The table gives calculated values of the maximum gap near the Fermi level and maximum atomic spin moment for 16 point defects in crystals that contain nitrogen. The calculations were done in SIESTA with RPBE. For the relaxation of the crystal structures, PBEsol was used, a different method from the one behind these values.

| crystal | crystal structure | defect | max. gap near the Fermi level (eV) | max. spin moment of an atom (μB) |
|---|---|---|---|---|
| Si3Ge3N8 | C2 | Sb-doped, cell of 28 atoms | 1.34 | 0.22 |
| Al5GaN6 | P31m | 6.67% Cd | 3.18 | 0.20 |
| ZrHf2Sn3N8 | P1 | Sn vacancy (site 3 of 3), cell of 27 atoms | 0.82 | 0.75 |
| ScAl5N6 | Cm | C-doped, cell of 36 atoms | 3.14 | 0.40 |
| Si4GeSnN8 | P1 | Ga-doped, cell of 28 atoms | 2.59 | 0.17 |
| Al2GaN3 | P3m1 | Cd-doped, cell of 24 atoms | 2.18 | 0.29 |
| Si3N4 | I-43d | C-doped, cell of 28 atoms | 2.38 | 0.63 |
| GaAlN2 | P3m1 | Al vacancy (site 2 of 2), cell of 31 atoms | 1.52 | 0.70 |
| Si2GeN4 | P2_1/m | O-doped, cell of 28 atoms | 1.94 | 0.41 |
| ZnN2O6 | Pa-3 | Ga-doped, cell of 36 atoms | 3.27 | 0.08 |
| MgSiN2 | R3m | 7.14% C | 0.61 | 0.48 |
| Sn3N4 | P6_3/m | C-doped, cell of 28 atoms | 0.33 | 0.79 |
| ScAl3Ga2N6 | Cm | N vacancy (site 3 of 6), cell of 35 atoms | 1.56 | 0.31 |
| Na2LiN3O6 | Imm2 | O vacancy (site 1 of 2), cell of 23 atoms | 1.36 | 1.31 |
| Ga5InN6 | R3 | Ni-doped, cell of 24 atoms | 0.21 | 1.71 |
| GaInN2 | Pmc2_1 | In vacancy, cell of 31 atoms | 0.30 | 0.58 |

On the whole, the maximum atomic spin moment tends to be smaller where the maximum gap near the Fermi level is larger. An exception is C-doped Si3N4: its maximum gap near the Fermi level is larger than that of Sb-doped Si3Ge3N8 (2.38 eV against 1.34 eV), yet its maximum atomic spin moment is larger (0.63 μB against 0.22 μB).